Calculations with the unnamed plane-wave code at the PBEsol level furnish the lattice parameter c, electron–phonon coupling constant and transverse speed of sound of the 9 crystals of space group Immm collected in the following table.

| crystal | c (Å) | electron–phonon coupling λ | transverse speed of sound (km/s) |
|---|---|---|---|
| Zr3CN2 | 9.757 | 0.522 | 4.89 |
| Hf3CN2 | 9.640 | 0.502 | 3.71 |
| Ti3CN2 | 8.996 | 0.514 | 6.22 |
| PdRh2 | 8.086 | 0.422 | 3.15 |
| Zr2AlSi2 | 7.849 | 0.346 | 4.03 |
| Nb2CoSi2 | 7.734 | 0.339 | 4.36 |
| Hf2AlSi2 | 7.704 | 0.379 | 3.12 |
| Nb2NiSi2 | 7.688 | 0.179 | 4.33 |
| PdW2B2 | 7.315 | 0.372 | 3.10 |

The electron–phonon coupling constant ranges from 0.179 for Nb2NiSi2 to 0.522 for Zr3CN2. On the whole, crystals with a larger electron–phonon coupling constant also have a larger lattice parameter c, though the tendency is not without exceptions. Compare Hf2AlSi2 with Zr2AlSi2. With 0.379 against 0.346, Hf2AlSi2 has a larger electron–phonon coupling constant, yet its lattice parameter c of 7.704 Å is smaller than the 7.849 Å of Zr2AlSi2.